# Table of minimum direct gap and ionisation energy for films that contain aluminium

The following table holds calculated values of the minimum direct gap and ionisation energy for 15 films that contain aluminium. The calculations were done with PBE+D3(BJ) in SIESTA. Before these calculations, the structures were relaxed with PBEsol.

| crystal | crystal structure | film | minimum direct gap (eV) | ionisation energy (eV) |
|---|---|---|---|---|
| LiAlO2(11-20) | R-3m | 8.4 Å | 3.625 | 5.850 |
| Al5As2P3(100) | Imm2 | 3.9 Å | 2.207 | 5.747 |
| Al4AsP3(010) | Cm | 3.9 Å | 2.262 | 5.746 |
| AlP(10-10) | wurtzite | 6.7 Å | 2.136 | 5.652 |
| Al2GaAs3(100) | I-4m2 | 4.0 Å | 1.977 | 5.355 |
| Al2Ga3Sb2As3(11-20) | R3m | 4.1 Å | 1.703 | 5.072 |
| Al2GaIn2As5(11-20) | R3m | 8.3 Å | 1.457 | 5.059 |
| GaAlAs2(11-20) | P3m1 | 16.0 Å | 1.341 | 5.031 |
| AlInCu2O4(10-10) | P-3m1 | 13.3 Å | 0.849 | 4.864 |
| Al4Ga2Sb3As3(11-20) | – | 9 Å, As at the surface | 0.940 | 4.832 |
| Al5Sb4As(11-20) | R3m | 8.6 Å | 1.146 | 4.775 |
| AlIn2Sb3(100) | I-4m2 | 4.5 Å | 1.170 | 4.704 |
| Al2GaSb3(11-20) | – | 9 Å, Sb at the surface | 1.119 | 4.597 |
| GaAlN2(110) | P4/mmm | 12.4 Å | 1.569 | 4.311 |
| Al4Ga2Bi3Sb3(11-20) | – | 9 Å, Bi at the surface | 1.070 | 4.106 |

The minimum direct gap ranges from 0.849 eV for AlInCu2O4(10-10) to 3.625 eV for LiAlO2(11-20). The minimum direct gap and the ionisation energy broadly rise together: the crystals with a larger minimum direct gap mostly have a higher ionisation energy. Against this tendency, GaAlN2(110) has a larger minimum direct gap than AlInCu2O4(10-10) (1.569 eV against 0.849 eV) and still a lower ionisation energy (4.311 eV against 4.864 eV). Averaged over the 6 crystals that contain antimony, the minimum direct gap comes to 1.191 eV. The other crystals give a mean of 1.936 eV.